Please find below the mean nearest-neighbour distance, maximum zone-centre phonon frequency without LO shift and density of 8 crystals of space group R-3, which I calculated with PET-OMat-S in UPET 0.3.1. The mean atomic mass follows from the formula alone and was not calculated.

```
crystal,mean nearest-neighbour distance (Å),"max. phonon at Γ, no LO shift (cm⁻¹)",mean atomic mass (u),density (g/cm³)
Ba2TaBiS6,2.63,391.5,85.70,5.331
Ba2TaSbS6,2.62,384.3,76.97,4.945
Ba2TaAsS6,2.60,388.9,72.29,4.954
Ba2TaPS6,2.60,377.4,67.89,4.869
PTe3H,2.37,669.0,82.96,6.145
La2MnAlO6,2.04,680.3,45.57,6.431
Y2MnAlO6,1.99,667.4,35.57,5.375
CrFeO3,1.98,650.2,31.17,4.954
```

At 680.3 cm⁻¹, the maximum zone-centre phonon frequency without LO shift of La2MnAlO6 is the highest in the table. That of Ba2TaPS6, at 377.4 cm⁻¹, is the lowest. There is a general tendency for the maximum zone-centre phonon frequency without LO shift to be higher where the density is higher. This does not hold for Ba2TaBiS6 and CrFeO3. The density of Ba2TaBiS6 is higher, at 5.331 g/cm³ against 4.954 g/cm³, but its maximum zone-centre phonon frequency without LO shift is lower, at 391.5 cm⁻¹ against 650.2 cm⁻¹. The series Ba2TaPS6 377.4 cm⁻¹, Ba2TaAsS6 388.9 cm⁻¹, Ba2TaSbS6 384.3 cm⁻¹, Ba2TaBiS6 391.5 cm⁻¹ varies a single element down its group, but the maximum zone-centre phonon frequency without LO shift rises at some steps and falls at others. Ba2TaBiS6 and Y2MnAlO6 have nearly the same density (5.331 g/cm³ and 5.375 g/cm³) but clearly different values of maximum zone-centre phonon frequency without LO shift (391.5 cm⁻¹ and 667.4 cm⁻¹). Of the crystals in the table, 4 contain sulfur. Their mean maximum zone-centre phonon frequency without LO shift is 385.5 cm⁻¹, while that of the others is 666.7 cm⁻¹.

It is worth keeping in mind that not all of these crystals are necessarily possible to make. Calculations like these cannot tell, and some exist only on paper.